## Table of densities of states near the Fermi level for crystals of space group P6_3/mmc that contain carbon

For 7 crystals of space group P6_3/mmc that contain carbon, the densities of states near the Fermi level were calculated with PBE using SIESTA, and the results are given in the following table. These calculations were based on structures that had earlier been relaxed with PBEsol. The mean atomic mass given in the table was not a result of the calculations but followed from the chemical formula.

```
crystal  DOS within 0.2 eV of the Fermi level (states/eV per atom)  mean atomic mass (u)
Zr2TlC                                                       0.287                   100
Ti2InC                                                       0.308                    56
Ti2GaC                                                       0.328                    44
Ti2AlC                                                       0.334                    34
Nb2SnC                                                       0.422                    79
Ti2SnC                                                       0.437                    57
Zr2RuC                                                       0.675                    74
```

Of the crystals in the table, Zr2RuC had the highest density of states near the Fermi level, at 0.675 states/eV per atom, and Zr2TlC the lowest, at 0.287 states/eV per atom. Across these crystals, the density of states near the Fermi level varied without any evident pattern with respect to the mean atomic mass. Each step down the group in the series Ti2AlC 0.334 states/eV per atom, Ti2GaC 0.328 states/eV per atom, Ti2InC 0.308 states/eV per atom brought a decrease in the density of states near the Fermi level.